**Crystals that contain cadmium, with Debye temperature, mean nearest-neighbour distance, shear modulus and longitudinal speed of sound**

Calculated Debye temperature, mean nearest-neighbour distance, shear modulus and longitudinal speed of sound are tabulated for 8 crystals that contain cadmium. Calculations were done with PET-OMAD-S in UPET 0.3.1.

```
crystal     structure  elastic Debye temperature (K)  mean nearest-neighbour distance (Å)  shear modulus (GPa)  longitudinal speed of sound (km/s)
Be5CdTe3S3       P3m1                         329.31                                 2.25                 32.2                                 4.9
Mg2Cd3Ag3       P-6m2                         265.31                                 2.93                 35.6                                 3.9
BaCd3F8         Pm-3m                         251.78                                 2.39                 19.8                                 4.5
LiLaCdSbAs       Pmmm                         215.99                                 2.86                 22.2                                 3.5
ZnCd3TeSe3       P3m1                         184.18                                 2.59                 15.8                                 3.6
Cd4TeSe2S       P-42m                         178.92                                 2.60                 14.8                                 3.5
Cd4Te3Se           Cm                         157.82                                 2.73                 13.1                                 3.2
CdHgTeSe         Pmm2                         145.05                                 2.70                 12.8                                 3.0
```

A higher Debye temperature mostly goes with a higher shear modulus here. Against this trend, the shear modulus of Be5CdTe3S3 (32.2 GPa) is lower than that of Mg2Cd3Ag3 (35.6 GPa), even though the Debye temperature of Be5CdTe3S3 (329.31 K) is higher than that of Mg2Cd3Ag3 (265.31 K).

At 35.6 GPa, the shear modulus of Mg2Cd3Ag3 is the highest in the table. The lowest is that of CdHgTeSe, at 12.8 GPa. The 4 crystals that contain selenium have a mean shear modulus of 14.1 GPa, the others a mean of 27.5 GPa.